Calculated surface energy, work function and density of states near the Fermi level of films with (110) faces that contain iridium

The table below lists the surface energy, work function and density of states near the Fermi level of 15 films with (110) faces that contain iridium, calculated with PBE in VASP 6.6.1.

```
crystal         crystal structure    film  surface energy (J/m²)  work function (eV)  DOS within 0.2 eV of the Fermi level (states/eV per atom)
IrSn4(110)                   Ccce   5.6 Å                    0.5                4.26                                                      0.560
LaIr2As2(110)              P4/nmm   8.7 Å                    0.9                3.95                                                      0.528
TaIrSi2(110)               Pmn2_1  10.0 Å                    1.0                4.65                                                      0.469
ZnRhIrGe(110)               F-43m   6.5 Å                    1.2                4.87                                                      0.551
HfIrSi2(110)               Pmn2_1   9.9 Å                    1.3                4.70                                                      0.437
IrO2(110)                  rutile  12.8 Å                    1.4                6.06                                                      0.649
Al3NiCuIr(110)               P4mm   6.3 Å                    1.5                4.77                                                      0.553
Al2CuIr(110)                 Cmme   6.5 Å                    1.6                4.75                                                      0.499
AgIrRu2(110)                 Pmmm   8.9 Å                    1.8                4.98                                                      1.252
Al3NiRhIr(110)               P4mm   4.2 Å                    1.8                4.84                                                      0.587
Co2NiIr(110)                 Pmmm   8.4 Å                    2.0                5.16                                                      1.585
PdIr(110)                  P4/mmm   7.8 Å                    2.1                5.24                                                      1.428
RhIr(110)                    Pmmm   6.7 Å                    2.2                5.23                                                      1.562
Co3Ir(110)                 Cmc2_1   4.4 Å                    2.6                4.83                                                      1.295
Ir(110)                       fcc   8.2 Å                    2.8                4.97                                                      1.265
```

A positive relation between density of states near the Fermi level and work function is apparent. Crystals whose density of states near the Fermi level is higher generally have a larger work function, though not in every case. An exception is IrSn4(110). Its density of states near the Fermi level (0.560 states/eV per atom) is higher than that of Al2CuIr(110) (0.499 states/eV per atom), yet its work function, 4.26 eV, is smaller than the 4.75 eV of Al2CuIr(110). Among the crystals in the table, IrO2(110) has the largest work function, at 6.06 eV, and LaIr2As2(110) has the smallest work function, at 3.95 eV.